This table holds calculated minimum direct gaps for 15 crystals that contain oxygen, obtained with PBEsol in GPAW 26.7.0. The structures had been relaxed beforehand with PBE+D3(BJ). The mean atomic mass came from the formula, not from the calculations.

```
crystal           minimum direct gap (eV)  mean atomic mass (u)
ZnCdSn2O4 (I4mm)                    0.794                  59.9
NiO2 (R-3m)                         1.104                  30.2
ZnSnO3 (C2/m)                       1.475                  46.4
ZnCd2SnO4 (Amm2)                    1.494                  59.1
ZnSn3O4 (P4mm)                      1.554                  60.7
ScGaO3 (P3m1)                       1.641                  32.5
AlGaO3 (R3m)                        1.914                  28.9
TiHgBi2O6 (P4mm)                    2.025                  76.2
HfTiGe2O8 (Pmm2)                    2.050                  41.6
VOF3 (Pnc2)                         2.170                  24.8
CaZrI2O2 (P4mm)                     2.247                  69.5
ZrMo2O8 (P-3m1)                     2.874                  37.4
TiZnO3 (C2/m)                       2.989                  32.2
YIO (P4/nmm)                        3.546                  77.3
ZrP2H2O6 (P-3m1)                    3.936                  22.8
```

Of all entries, the minimum direct gap was largest for ZrP2H2O6 (3.936 eV) and smallest for ZnCdSn2O4 (0.794 eV). The mean atomic mass and the minimum direct gap did not appear to be related in any clear way here. For the crystals that contain zirconium, 3 in all, the mean minimum direct gap came to 3.019 eV. The others averaged 1.896 eV.